The table below lists the maximum gap near the Fermi level and defect formation energy of 11 copper interstitials. I calculate all values with r2SCAN in GPAW.

```
crystal   crystal structure                             defect  max. gap near the Fermi level (eV)  defect formation energy (eV)
CaBr2              P4_2/mnm  Cu interstitial, cell of 25 atoms                               1.424                          3.34
AlCuCl4               P-42c  Cu interstitial, cell of 25 atoms                               1.272                          2.81
Ge5SnN8                  Pm  Cu interstitial, cell of 29 atoms                               0.995                          2.54
PbCl2              fluorite  Cu interstitial, cell of 25 atoms                               0.671                          2.37
CuP2                 P2_1/c  Cu interstitial, cell of 25 atoms                               0.546                          2.35
NaYS2                  R-3m  Cu interstitial, cell of 29 atoms                               2.244                          2.31
Al2S3                    Cc  Cu interstitial, cell of 31 atoms                               2.986                          2.17
TaNbO5                 Immm  Cu interstitial, cell of 29 atoms                               0.694                          2.14
YTlS2                  R-3m  Cu interstitial, cell of 29 atoms                               1.756                          1.97
ZnCdHgS3               P3m1  Cu interstitial, cell of 25 atoms                               0.410                          1.66
Pb3TeSeS               P3m1  Cu interstitial, cell of 25 atoms                               0.710                          1.30
```

The Cu interstitial in ZnCdHgS3 has the smallest maximum gap near the Fermi level, 0.410 eV, and the Cu interstitial in Al2S3 the largest, 2.986 eV. Here the maximum gap near the Fermi level and the defect formation energy seem unrelated, at least in any way the table makes clear. The defect formation energy hardly separates the Cu interstitial in Al2S3 (2.17 eV) from the Cu interstitial in TaNbO5 (2.14 eV), while the maximum gap near the Fermi level does: 2.986 eV for the Cu interstitial in Al2S3, 0.694 eV for the Cu interstitial in TaNbO5. I treat the defects as neutral and take their energies for atoms exchanged with the pure elements.